# Summary: lattice parameter a and band gap of crystals with the half-Heusler structure

Using SIESTA 5.4.2 with vdW-DF-cx, I calculated the lattice parameter a and band gap of 9 crystals with the half-Heusler structure, and these are the values.

<table>
<tr><th>crystal</th><th>a (Å)</th><th>band gap (eV)</th></tr>
<tr><td>ScPdP</td><td>5.9581</td><td>0.58</td></tr>
<tr><td>LiMgSb</td><td>6.4130</td><td>0.00</td></tr>
<tr><td>ScPdAs</td><td>6.0941</td><td>0.47</td></tr>
<tr><td>ScNiSb</td><td>6.0670</td><td>0.32</td></tr>
<tr><td>LiCdBi</td><td>6.8152</td><td>0.00</td></tr>
<tr><td>NbRhSn</td><td>6.1642</td><td>0.63</td></tr>
<tr><td>HfNiSn</td><td>6.0629</td><td>0.44</td></tr>
<tr><td>LiSnBi</td><td>7.2583</td><td>0.00</td></tr>
<tr><td>ScPdSb</td><td>6.3303</td><td>0.26</td></tr>
</table>

At the top of the range in lattice parameter a is LiSnBi with 7.2583 Å, at the bottom ScPdP with 5.9581 Å. The lattice parameter a and the band gap tend to run against each other: a larger lattice parameter a mostly comes with a smaller band gap.

Compared with HfNiSn, NbRhSn has a larger lattice parameter a (6.1642 Å against 6.0629 Å) and still a band gap that is larger (0.63 eV against 0.44 eV). The series ScPdP 5.9581 Å, ScPdAs 6.0941 Å, ScPdSb 6.3303 Å changes a single element down its group, and the lattice parameter a rises step by step. For the 3 crystals that contain lithium, the lattice parameter a averages 6.8288 Å, while the others average 6.1128 Å.